SIESTA 5.4.2 was used with optB88-vdW to calculate mean nearest-neighbour distance and density of states near the Fermi level. The calculations cover 9 crystals of two elements. The table below gives the results. The mean atomic mass is not a calculated result. It follows directly from the chemical formula.

| crystal | structure | mean nearest-neighbour distance (Å) | mean atomic mass (u) | DOS within 0.2 eV of the Fermi level (states/eV per atom) |
|---|---|---|---|---|
| PtRu | CsCl type | 2.703 | 148.1 | 1.51 |
| AlRu | CsCl type | 2.616 | 64.0 | 0.83 |
| LuHg | CsCl type | 3.108 | 187.8 | 0.70 |
| FeNi | P4/mmm | 2.498 | 57.3 | 0.63 |
| AlCo | CsCl type | 2.479 | 43.0 | 0.47 |
| NbC | rock salt | 2.249 | 52.5 | 0.38 |
| TiGa3 | I4/mmm | 2.695 | 64.3 | 0.38 |
| CoSi2 | fluorite | 2.337 | 38.4 | 0.36 |
| YSb | rock salt | 3.098 | 105.3 | 0.14 |

The mean nearest-neighbour distance is largest for LuHg (3.108 Å) and smallest for NbC (2.249 Å). As a rule, the mean atomic mass is higher in crystals whose mean nearest-neighbour distance is larger. The tendency does not hold for every pair. For AlCo, the mean nearest-neighbour distance is larger than for NbC (2.479 Å and 2.249 Å), but the mean atomic mass is lower (43.0 u and 52.5 u).